Calculated here with r2SCAN in VASP: band gaps of 8 crystals that contain oxygen, one row per crystal. For the structures, a prior r2SCAN+rVV10 relaxation was used. The column for mean atomic mass is fixed by each formula and was not calculated.

```
crystal            mean atomic mass (u)  band gap (eV)
ZnCuO2 (P4mm)                      40.2           0.00
TiGeO3 (R-3)                       33.7           1.22
Mg3GeO4 (Cm)                       26.2           2.61
GeSnBr2O2 (P4mm)                   63.9           0.00
Zn2CdSn3O6 (P4mm)                  57.9           0.00
Zn3GeO4 (R3m)                      41.6           0.68
MoO3 (Cmcm)                        36.0           0.34
AuO2 (Fmmm)                        76.3           0.00
```

Those that contain germanium, 4 in number, average a band gap of 1.13 eV. For the other crystals the mean is 0.09 eV. Crystals with a higher mean atomic mass tend to have a smaller band gap, though not in every case. Compared with ZnCuO2, Zn3GeO4 has a higher mean atomic mass, 41.6 u against 40.2 u, and nevertheless a larger band gap, 0.68 eV against 0.00 eV.